Comparison of films with (001) faces by density of states near the Fermi level and work function

For 17 films with (001) faces, the table gives the density of states near the Fermi level and work function. These are calculated values, obtained with PBE in SIESTA 5.4.2. The geometries used here come from an earlier relaxation with PBEsol, not with the method that produced the tabulated values.

```
crystal        crystal structure                     film  DOS within 0.2 eV of the Fermi level (states/eV per atom)  work function (eV)
Y5Ru2(001)                  C2/c                    3.6 Å                                                        0.8                 2.1
ZrTiN2(001)                 Pmmn                   12.4 Å                                                        0.5                 2.3
Mg3Ru2(001)               P4_132                    5.2 Å                                                        0.6                 3.4
Mn2CoO3(001)                Immm                    4.5 Å                                                        0.7                 3.4
Hf3C2N(001)                 Immm                    9.7 Å                                                        0.4                 3.4
Ta3Nb2C5(001)                  –  11 Å, Nb at the surface                                                        0.3                 3.5
W(001)                       bcc                    7.9 Å                                                        1.2                 3.6
Hf3S4(001)                  C2/m                    5.6 Å                                                        0.4                 3.6
TiAl2(001)              I4_1/amd                   18.1 Å                                                        0.4                 4.0
MoGe(001)                  P2_13                    7.4 Å                                                        0.7                 4.0
TaGe2(001)                  Fddd                    6.7 Å                                                        0.9                 4.2
MoSi2(001)                I4/mmm                   11.7 Å                                                        0.3                 4.4
MnAlGe(001)               P4/nmm                   17.5 Å                                                        0.5                 4.5
NiSbS(001)                 P2_13                    8.8 Å                                                        0.4                 4.5
VNi2(001)                   Immm                   11.3 Å                                                        1.2                 4.5
NiS(001)               rock salt                   18.6 Å                                                        0.8                 5.0
NiB(001)                    Cmcm                    8.9 Å                                                        0.3                 5.1
```

Within this table, the work function and the density of states near the Fermi level look unrelated.